Films with (110) faces: mean nearest-neighbour distance, surface energy and minimum direct gap

This table contains 11 films with (110) faces with their mean nearest-neighbour distance, surface energy and minimum direct gap, calculated with LDA in GPAW 26.7.0.

```
crystal       crystal structure    film  mean nearest-neighbour distance (Å)  surface energy (J/m²)  minimum direct gap (eV)
RbKCl2(110)              P4/mmm   6.3 Å                               3.0484                    0.2                     4.80
SiO2(110)                   I-4  18.5 Å                               1.6054                    1.8                     3.90
ZrO2(110)              I4_1/amd   7.0 Å                               1.9689                    1.9                     3.28
Na2S(110)          antifluorite  15.8 Å                               2.7303                    0.5                     2.33
ZnSe(110)           zinc blende   7.9 Å                               2.3608                    0.5                     1.88
GaP(110)            zinc blende   7.7 Å                               2.3314                    1.0                     1.70
ZnTe(110)           zinc blende  12.7 Å                               2.5574                    0.4                     1.69
InAlN2(110)               I-42d   4.9 Å                               1.8733                    2.2                     0.80
K2Se3(110)               Cmc2_1  17.9 Å                               2.7173                    0.3                     0.77
AlAs(110)           zinc blende   6.0 Å                               2.4269                    1.0                     0.53
Cu3AgO2(110)               Cmce   8.7 Å                               1.8818                    1.1                     0.22
```

Crystals with a higher surface energy tend to have a smaller mean nearest-neighbour distance. Na2S(110) and ZnTe(110) do not follow this tendency. The surface energy of Na2S(110) is higher (0.5 J/m² vs. 0.4 J/m²), yet its mean nearest-neighbour distance is larger than that of ZnTe(110) (2.7303 Å vs. 2.5574 Å). Among the crystals listed, mean nearest-neighbour distance is largest for RbKCl2(110) and smallest for SiO2(110), with 3.0484 Å and 1.6054 Å respectively.